### Lattice parameter a, minimum direct gap and formation energy in a set of crystals of space group Fdd2 that contain sulfur

I used VASP 6.6.1 with PBEsol to calculate the lattice parameter a, minimum direct gap and formation energy of 6 crystals of space group Fdd2 that contain sulfur, and the table lists the results. The mean atomic mass follows directly from the formula and does not depend on the calculations.

| crystal | a (Å) | minimum direct gap (eV) | formation energy (eV/atom) | mean atomic mass (u) |
|---|---|---|---|---|
| Au2GeS3 | 7.7584 | 0.8 | −0.10 | 93.8 |
| TiP2S6 | 7.8105 | 1.4 | −0.61 | 33.6 |
| ZrP2S6 | 7.8529 | 2.1 | −0.69 | 38.4 |
| HfP2S6 | 7.8988 | 2.3 | −0.70 | 48.1 |
| Ta2Te2S9 | 8.8011 | 0.9 | −0.37 | 69.7 |
| P2S5 | 9.6630 | 1.6 | −0.07 | 31.7 |

The table shows a general trend of lower formation energies in crystals with larger minimum direct gaps. The tendency does not hold for P2S5 and Ta2Te2S9. The minimum direct gap is 1.6 eV for P2S5 and 0.9 eV for Ta2Te2S9, so it is larger for P2S5, whereas the formation energy of P2S5 (−0.07 eV/atom) is higher than that of Ta2Te2S9 (−0.37 eV/atom). At 2.3 eV, the minimum direct gap of HfP2S6 is the largest in the set. The smallest minimum direct gap belongs to Au2GeS3, with 0.8 eV.